**Calculated minimum direct gaps of crystals of three elements**

For 15 crystals of three elements, the minimum direct gaps were calculated with PBE. The calculations were run in SIESTA, and the results are collected in the table below. Structural relaxation preceded these calculations and was done with PBEsol. The mean atomic mass is not a calculated result. It follows directly from the chemical formula.

```
crystal           minimum direct gap (eV)  mean atomic mass (u)
Ag5I2Cl3 (Immm)                      1.06                  90.0
LuYO3 (P-3m1)                        4.32                  62.4
HfSn2O6 (P-3m1)                      2.25                  56.9
GaInN2 (Cmmm)                        0.52                  53.1
Al2SbP (R3m)                         0.52                  51.7
Zr3HfO8 (Pmm2)                       4.19                  48.3
BaTiO3 (C222_1)                      1.98                  46.6
Zn3CdO4 (P3m1)                       0.28                  46.6
Sc3GaN4 (P4/mmm)                     0.19                  32.6
MgGa2O4 (Imma)                       2.66                  32.5
SnCO4 (C2/m)                         1.39                  32.5
Sc3Al2N5 (C2/m)                      1.42                  25.9
Ti3SiO8 (C2/m)                       1.44                  25.0
VAlO4 (P-42_1m)                      1.11                  23.7
Na3Li2F5 (R-3m)                      6.94                  17.8
```

- The minimum direct gap ranges from 0.19 eV for Sc3GaN4 to 6.94 eV for Na3Li2F5.
- The minimum direct gap and the mean atomic mass appear to vary independently of each other within this set.
- The 3 crystals that contain nitrogen have a mean minimum direct gap of 0.71 eV. For the others, the mean is 2.35 eV.